In this example, SIESTA 5.4.2 and WC were used to calculate the minimum direct gap and electron affinity for 15 films that contain fluorine, and the results are collected in the table below.

```
crystal            crystal structure                              film  minimum direct gap (eV)  electron affinity (eV)
Zn3Hg3Cl2F10(100)                  –           10 Å, Cl at the surface                     0.63                     5.9
Si3F(111)                          –  10 Å, H-capped, F at the surface                     1.28                     5.8
CsBiBrF5(11-20)                    –            8 Å, Br at the surface                     1.32                     6.1
CsBiClF5(11-20)                    –            8 Å, Cl at the surface                     1.76                     6.3
Zn3Hg3H2F10(100)                   –            10 Å, H at the surface                     1.81                     5.0
LiAgF2(110)                   Pmn2_1                             8.5 Å                     1.82                     4.6
ZnHgF4(100)                        –            10 Å, F at the surface                     1.92                     5.9
CaHgI2F2(11-20)                 R-3m                             7.8 Å                     2.33                     3.9
CsBiF6(11-20)                      –             8 Å, F at the surface                     2.63                     6.7
CsBiHF5(11-20)                     –             8 Å, H at the surface                     3.27                     4.8
ZnF2(110)                     rutile                            10.0 Å                     3.40                     4.9
LaOF(11-20)                     R-3m                             4.0 Å                     4.27                     0.6
Na2LiF3(10-10)                 P-3m1                             8.2 Å                     5.37                     1.1
LuF3(11-20)                    P-3m1                             7.7 Å                     6.61                     1.7
SrF2(111)                   fluorite                            10.2 Å                     7.01                     0.4
```

- One trend stands out: when the minimum direct gap is larger, the electron affinity is in most cases smaller.
- Not every pair follows it. Compare CsBiF6(11-20) and Si3F(111): the minimum direct gap of CsBiF6(11-20) is 2.63 eV, that of Si3F(111) is 1.28 eV, but for the electron affinity we find 6.7 eV for CsBiF6(11-20) and 5.8 eV for Si3F(111), so the electron affinity of CsBiF6(11-20) is larger.
- Likewise, comparing ZnF2(110) and CaHgI2F2(11-20) shows that the tendency does not always hold. The minimum direct gap is larger for ZnF2(110) (3.40 eV) than for CaHgI2F2(11-20) (2.33 eV), but the electron affinity is larger for ZnF2(110) (4.9 eV) than for CaHgI2F2(11-20) (3.9 eV).